Properties of crystals of space group R3m: band gap, transverse speed of sound and elastic constant C44

This table contains band gap, transverse speed of sound and elastic constant C44 of 15 crystals of space group R3m, computed at the PBEsol level with VASP 6.6.1.

| crystal | band gap (eV) | transverse speed of sound (km/s) | C44 (GPa) |
|---|---|---|---|
| HgCdTe2 | 0.0 | 1.43 | 12 |
| HgCdSe2 | 0.0 | 1.45 | 13 |
| CdTe | 0.7 | 1.55 | 12 |
| Mg2AsI | 0.7 | 1.67 | 6 |
| BeHgS2 | 0.8 | 2.21 | 30 |
| ZnSe | 1.3 | 2.30 | 24 |
| AlCdAsSe | 1.0 | 2.32 | 23 |
| AlGaIn3As5 | 0.0 | 2.42 | 27 |
| YInN2 | 0.7 | 2.46 | 24 |
| AlGa3Sb3As | 0.0 | 2.52 | 29 |
| Al2NiCu | 0.0 | 3.12 | 60 |
| InBP2 | 0.0 | 3.13 | 41 |
| WSiC2 | 0.0 | 3.68 | 80 |
| ZnBe3SeS3 | 1.4 | 3.83 | 45 |
| Si7Ge | 0.4 | 4.70 | 55 |

Of the listed crystals, WSiC2 has the highest elastic constant C44, at 80 GPa, and Mg2AsI the lowest, at 6 GPa. Where the transverse speed of sound is higher, the elastic constant C44 is usually higher too. Not all crystals follow this pattern. For YInN2, the transverse speed of sound is 2.46 km/s and thus higher than the 2.21 km/s of BeHgS2, while the elastic constant C44 of YInN2 (24 GPa) is lower than that of BeHgS2 (30 GPa). Whether all of these crystals can be made is not shown by calculations of this kind, and some exist only on paper.